This table holds calculated surface energy, band gap and density of states near the Fermi level for 20 films with (11-20) faces. I ran the calculations in the unnamed plane-wave code at the r2SCAN level.

| crystal | crystal structure | film | surface energy (J/m²) | band gap (eV) | DOS within 0.2 eV of the Fermi level (states/eV per atom) |
|---|---|---|---|---|---|
| MgSc2N(11-20) | P6_3/mmc | 6.4 Å | 1.4 | 0.0 | 0.98 |
| Ti3Al2Mo(11-20) | P-3m1 | 8.9 Å | 2.3 | 0.0 | 0.91 |
| Ti2SeS(11-20) | P-6m2 | 8.2 Å | 1.1 | 0.0 | 0.84 |
| V2C(11-20) | CdI2 type | 4.3 Å | 3.5 | 0.0 | 0.82 |
| VMoN2(11-20) | P6_3/mmc | 5.6 Å | 2.7 | 0.0 | 0.78 |
| ScCu2N2Cl(11-20) | P-6m2 | 6.3 Å | 0.6 | 0.0 | 0.74 |
| Ti2CoNi2Si4(11-20) | P3m1 | 3.8 Å | 2.1 | 0.0 | 0.68 |
| MoN(11-20) | WC type | 7.1 Å | 2.1 | 0.0 | 0.60 |
| TaNbC(11-20) | P3m1 | 7.8 Å | 3.4 | 0.0 | 0.55 |
| MoC(11-20) | WC type | 5.8 Å | 3.6 | 0.0 | 0.53 |
| BaHfAs2(11-20) | R-3m | 6.0 Å | 0.9 | 0.0 | 0.53 |
| NbMoN2(11-20) | P3m1 | 4.4 Å | 2.7 | 0.0 | 0.53 |
| TaNbC2(11-20) | R-3m | 4.7 Å | 3.5 | 0.0 | 0.51 |
| SiSn2C(11-20) | R3m | 5.8 Å | 0.8 | 0.0 | 0.51 |
| YNbBe2Si2(11-20) | P-3m1 | 7.5 Å | 1.7 | 0.0 | 0.48 |
| CuAuPdSn2(11-20) | P3m1 | 6.7 Å | 0.7 | 0.0 | 0.43 |
| W2SiC(11-20) | P-6m2 | 10.4 Å | 2.7 | 0.0 | 0.41 |
| WN(11-20) | WC type | 10.0 Å | 1.8 | 0.0 | 0.40 |
| HfB2(11-20) | P6/mmm | 10.9 Å | 3.8 | 0.0 | 0.39 |
| BaSi2(11-20) | CdI2 type | 8.2 Å | 0.5 | 0.0 | 0.36 |

Knowing the surface energy of a crystal in this table tells little about its density of states near the Fermi level. The surface energy of HfB2(11-20), 3.8 J/m², is the highest in the table, and that of BaSi2(11-20), 0.5 J/m², is the lowest.